This table covers 12 crystals that contain oxygen. Its columns hold the minimum direct gap, transverse speed of sound, longitudinal speed of sound and shear modulus, which we obtain from optB88-vdW calculations in SIESTA 5.4.2. Keep in mind that calculations like these do not reveal whether the crystals can all be made. Some of them exist only on paper.

```json
[
  {"crystal": "SnO2 (Pbcn)", "minimum direct gap (eV)": 0.519, "transverse speed of sound (km/s)": 3.187, "longitudinal speed of sound (km/s)": 6.06, "shear modulus (GPa)": 67.15},
  {"crystal": "Mg4SiPbO8 (F-43m)", "minimum direct gap (eV)": 1.479, "transverse speed of sound (km/s)": 3.705, "longitudinal speed of sound (km/s)": 6.77, "shear modulus (GPa)": 66.93},
  {"crystal": "TiO2 (P4_2/mnm)", "minimum direct gap (eV)": 1.779, "transverse speed of sound (km/s)": 4.972, "longitudinal speed of sound (km/s)": 9.25, "shear modulus (GPa)": 103.00},
  {"crystal": "ZnO (rock salt)", "minimum direct gap (eV)": 2.196, "transverse speed of sound (km/s)": 3.684, "longitudinal speed of sound (km/s)": 6.95, "shear modulus (GPa)": 92.20},
  {"crystal": "KTaO3 (cubic perovskite)", "minimum direct gap (eV)": 2.724, "transverse speed of sound (km/s)": 4.311, "longitudinal speed of sound (km/s)": 7.27, "shear modulus (GPa)": 127.83},
  {"crystal": "NbAlPb2O6 (Fm-3m)", "minimum direct gap (eV)": 2.777, "transverse speed of sound (km/s)": 3.279, "longitudinal speed of sound (km/s)": 5.90, "shear modulus (GPa)": 90.68},
  {"crystal": "Mg4SiSnO8 (F-43m)", "minimum direct gap (eV)": 2.909, "transverse speed of sound (km/s)": 4.426, "longitudinal speed of sound (km/s)": 7.92, "shear modulus (GPa)": 80.00},
  {"crystal": "Mg3ZnO4 (Pm-3m)", "minimum direct gap (eV)": 3.282, "transverse speed of sound (km/s)": 5.059, "longitudinal speed of sound (km/s)": 8.33, "shear modulus (GPa)": 110.15},
  {"crystal": "Mg3ZnO4 (R-3m)", "minimum direct gap (eV)": 3.338, "transverse speed of sound (km/s)": 4.891, "longitudinal speed of sound (km/s)": 8.18, "shear modulus (GPa)": 103.10},
  {"crystal": "Mg3ZnO4 (P4/mmm)", "minimum direct gap (eV)": 3.425, "transverse speed of sound (km/s)": 5.066, "longitudinal speed of sound (km/s)": 8.35, "shear modulus (GPa)": 110.55},
  {"crystal": "ZrO2 (P4_2/nmc)", "minimum direct gap (eV)": 4.003, "transverse speed of sound (km/s)": 3.188, "longitudinal speed of sound (km/s)": 6.55, "shear modulus (GPa)": 60.19},
  {"crystal": "SiO2 (P4_2/mnm)", "minimum direct gap (eV)": 4.909, "transverse speed of sound (km/s)": 6.844, "longitudinal speed of sound (km/s)": 11.34, "shear modulus (GPa)": 192.15}
]
```

The transverse speed of sound and the shear modulus mostly go up together in this table. TiO2 and KTaO3 break the tendency. The transverse speed of sound is higher for TiO2 (4.972 km/s, against 4.311 km/s), while the shear modulus is lower for TiO2 (103.00 GPa, against 127.83 GPa). Compare also Mg4SiPbO8 and NbAlPb2O6: the transverse speed of sound is 3.705 km/s for Mg4SiPbO8 and 3.279 km/s for NbAlPb2O6, so Mg4SiPbO8 has the higher transverse speed of sound. The shear modulus, however, is lower for Mg4SiPbO8 (66.93 GPa) than for NbAlPb2O6 (90.68 GPa).